Calculated elastic constant C44 and Young's modulus for crystals of three elements

The table below lists elastic constant C44 and Young's modulus for 12 crystals of three elements. All values are calculated, using PBE in VASP.

| crystal | structure | C44 (GPa) | Young's modulus (GPa) |
|---|---|---|---|
| LiCo3C | Pm-3m | 63.89 | 237.4 |
| AlGa4P5 | I-4 | 63.71 | 124.3 |
| Ba3CaCl8 | Pm-3m | 5.64 | 26.2 |
| AlNiCu | P3m1 | 51.13 | 137.8 |
| Ti2ZnPd | P4mm | 85.36 | 141.6 |
| YInN2 | P4/mmm | 104.47 | 243.1 |
| Y2Te2O | P-6m2 | 9.38 | 56.4 |
| AlNi2W | Heusler | 106.24 | 132.9 |
| Cs2NiF6 | Fm-3m | 6.60 | 17.6 |
| GaAlN2 | R3m | 94.72 | 276.6 |
| YGaN2 | P-4m2 | 32.41 | 96.7 |
| Al5As2P3 | R3m | 38.76 | 110.7 |

The Young's modulus ranges from 17.6 GPa for Cs2NiF6 to 276.6 GPa for GaAlN2. Elastic constant C44 and Young's modulus tend to go together. Where the elastic constant C44 is higher, the Young's modulus is usually higher too. The trend breaks for AlNi2W and LiCo3C. Their elastic constants C44 are 106.24 GPa and 63.89 GPa, their Young's moduli 132.9 GPa and 237.4 GPa. So AlNi2W has the higher elastic constant C44 but a lower Young's modulus. For AlGa4P5 the elastic constant C44 is 63.71 GPa, for LiCo3C it is 63.89 GPa, so nearly the same. The Young's modulus is 124.3 GPa for AlGa4P5 but 237.4 GPa for LiCo3C. The 3 crystals that contain nitrogen have a mean Young's modulus of 205.5 GPa. The others average 109.4 GPa.